### Calculated density and lattice parameter a for crystals of the NiAs type

For 7 crystals of the NiAs type, the density and lattice parameter a were calculated with MACE-MPA-0 using MACE. The values are given below.

```
crystal  density (g/cm³)  a (Å)
CoS                 6.13   3.37
CrAs                6.39   3.61
MgS                 2.63   3.64
CoSe                7.63   3.66
IrAs               13.31   3.76
CoTe                8.76   3.92
TmSb                8.14   4.30
```

A larger lattice parameter a mostly goes together with a higher density in this table. Exceptions exist, such as TmSb compared with IrAs. The lattice parameter a of TmSb (4.30 Å) is larger than that of IrAs (3.76 Å), but its density (8.14 g/cm³) is lower than 13.31 g/cm³.